### Densities of states near the Fermi level for a set of crystals of space group R-3m

For 14 crystals of space group R-3m, densities of states near the Fermi level were calculated with rev-vdW-DF2 using CP2K. The results are given below. Relaxation of the structures had been done separately with PBEsol. The mean atomic mass is not a calculated result. It follows from the chemical formula.

| crystal | DOS within 0.2 eV of the Fermi level (states/eV per atom) | mean atomic mass (u) |
|---|---|---|
| Ti2CN | 0.324 | 30.44 |
| Li4AlCu2Ag | 0.353 | 36.21 |
| CoNiSi4 | 0.180 | 38.33 |
| NiPdSi4 | 0.333 | 46.24 |
| Li4AlAgPd2 | 0.317 | 46.93 |
| Ni3Sn2S2 | 0.498 | 68.23 |
| Li4AlAgPt2 | 0.268 | 69.10 |
| Li4AlAgAu2 | 0.317 | 69.57 |
| TiNb | 1.595 | 70.39 |
| Hf3V2N5 | 0.478 | 70.74 |
| NaSn2As2 | 0.335 | 82.05 |
| Hf3MoC4 | 0.216 | 84.93 |
| Ta3WC4 | 0.338 | 96.84 |
| ZrHfSe4 | 0.335 | 97.60 |

Density of states near the Fermi level and mean atomic mass show no consistent connection in these data. Similar density of states near the Fermi level does not imply similar mean atomic mass: NiPdSi4 (0.333 states/eV per atom, 46.24 u) and NaSn2As2 (0.335 states/eV per atom, 82.05 u) are an example.